Summary of minimum direct gaps across crystals that contain gallium

For 8 crystals that contain gallium, the table lists minimum direct gaps. These are calculated values, obtained with PBEsol in Quantum ESPRESSO 7.5. The mean atomic masses come straight from the chemical formulae rather than from the calculations.

| crystal | minimum direct gap (eV) | mean atomic mass (u) |
|---|---|---|
| Sr2NbGaN4 (P4mm) | 0.5 | 49 |
| Ga3SbP2 (Imm2) | 0.7 | 65 |
| Al3GaSb4 (P-43m) | 0.7 | 80 |
| Al3Ga2SbAs4 (I-4m2) | 0.8 | 64 |
| GaAl3As4 (Cc) | 1.3 | 56 |
| Zn2AlGa2InO8 (Pm) | 1.5 | 39 |
| CrGaO3 (R32) | 1.6 | 34 |
| ZnAlGaO4 (I-4) | 2.8 | 32 |

The minimum direct gap ranges from 0.5 eV for Sr2NbGaN4 up to 2.8 eV for ZnAlGaO4. The table suggests that the mean atomic mass tends to be lower in crystals whose minimum direct gap is larger, at least as a rule. The trend breaks down for Al3Ga2SbAs4 and Sr2NbGaN4. Although Al3Ga2SbAs4 has the larger minimum direct gap of the two (0.8 eV and 0.5 eV), its mean atomic mass is higher than that of Sr2NbGaN4 (64 u and 49 u). The mean minimum direct gap is 2.0 eV for the 3 crystals that contain oxygen and 0.8 eV for all the others.